The values in the table were obtained from r2SCAN+D3(BJ) calculations in GPAW 26.7.0 and cover the gap between filled and empty levels and defect formation energy of 15 point defects in crystals that contain selenium.

| crystal | crystal structure | defect | gap between filled and empty levels (eV) | defect formation energy (eV) |
|---|---|---|---|---|
| SnSeS | P6_3mc | S-on-Sn antisite, cell of 24 atoms | 1.011 | 2.9 |
| ZrHfSe2S2 | Pm | S-on-Se antisite (next to 2 Hf and 1 Zr), cell of 24 atoms | 1.007 | −0.5 |
| HfSnSe3S | P3m1 | Se-on-Sn antisite, cell of 24 atoms | 0.656 | 2.3 |
| GaInSeS | P-6m2 | S vacancy, cell of 31 atoms | 0.571 | 2.7 |
| InSe | P6_3/mmc | Se vacancy, cell of 31 atoms | 0.561 | 1.4 |
| GeSnSe3S | P3m1 | Sn vacancy, cell of 23 atoms | 0.308 | 3.1 |
| AlPSe4 | I222 | Al vacancy, cell of 35 atoms | 0.278 | 4.0 |
| Mo4Te3SeS4 | Pm | Te vacancy (site 3 of 3), cell of 23 atoms | 0.146 | 2.4 |
| Mo4Te2Se3S3 | Pm | Se vacancy (site 2 of 3), cell of 23 atoms | 0.109 | 3.2 |
| Mo4TeSeS6 | Cm | S-on-Mo antisite (site 4 of 4), cell of 24 atoms | 0.060 | 5.4 |
| Mo2Se3S | P3m1 | Mo vacancy (next to 6 Se), cell of 23 atoms | 0.000 | 5.7 |
| ZrTiSeS3 | P3m1 | Se vacancy, cell of 23 atoms | 0.000 | 2.4 |
| Mo4Se3S5 | Cm | Se-on-Mo antisite (site 1 of 4), cell of 24 atoms | 0.000 | 6.2 |
| Pt2SnSe3S3 | P3m1 | Pt vacancy (next to 6 S), cell of 35 atoms | 0.000 | 5.0 |
| SnSe2 | CdI2 type | Sn-on-Se antisite, cell of 27 atoms | 0.000 | 3.7 |

Crystals with a higher defect formation energy mostly had a smaller gap between filled and empty levels. The Al vacancy in AlPSe4 did not follow this tendency. Its defect formation energy was higher than that of the Se vacancy in ZrTiSeS3 (4.0 eV against 2.4 eV), yet its gap between filled and empty levels was larger, at 0.278 eV against 0.000 eV. Of the crystals in the table, the Se-on-Mo antisite in Mo4Se3S5 had the highest defect formation energy, at 6.2 eV, and the S-on-Se antisite in ZrHfSe2S2 the lowest defect formation energy, at −0.5 eV. The defects were neutral, and their energies referred to atoms exchanged with the pure elements.